**Defect formation energy and maximum gap near the Fermi level in a set of antimony vacancies**

For 9 antimony vacancies the calculated defect formation energy and maximum gap near the Fermi level are given below. The calculations used PBEsol and were run in VASP.

```
crystal    crystal structure                                      defect  defect formation energy (eV)  max. gap near the Fermi level (eV)
SrSb2O6                P-31m                Sb vacancy, cell of 26 atoms                        13.652                               2.294
NaSbO3                   R-3                Sb vacancy, cell of 39 atoms                        13.369                               1.860
Ba2LaSbO6                R-3                Sb vacancy, cell of 39 atoms                        12.762                               3.581
BSb              zinc blende                Sb vacancy, cell of 31 atoms                         6.249                               0.300
NaSbTe2                 R-3m                Sb vacancy, cell of 27 atoms                         2.482                               1.057
K2ZrSb2S6                P-3                Sb vacancy, cell of 32 atoms                         2.466                               1.432
CsSb2Se4                 P-1  Sb vacancy (5-fold site), cell of 27 atoms                         2.051                               0.695
In4SbAs2P               Pmm2                Sb vacancy, cell of 31 atoms                         2.010                               0.214
Ga3SbAsP                Imm2                Sb vacancy, cell of 29 atoms                         1.681                               0.299
```

On the whole, the defect formation energy rises with the maximum gap near the Fermi level: where the maximum gap near the Fermi level is larger, the defect formation energy is mostly higher too. The tendency does not hold for the Sb vacancy in K2ZrSb2S6 and the Sb vacancy in BSb. Although the Sb vacancy in K2ZrSb2S6 has the larger maximum gap near the Fermi level, 1.432 eV compared with 0.300 eV, its defect formation energy of 2.466 eV is lower than the 6.249 eV of the Sb vacancy in BSb. The maximum gap near the Fermi level is largest for the Sb vacancy in Ba2LaSbO6, with 3.581 eV, and smallest for the Sb vacancy in In4SbAs2P, with 0.214 eV. Here the defects carry no charge, and the energies assume that atoms are exchanged with the pure elements.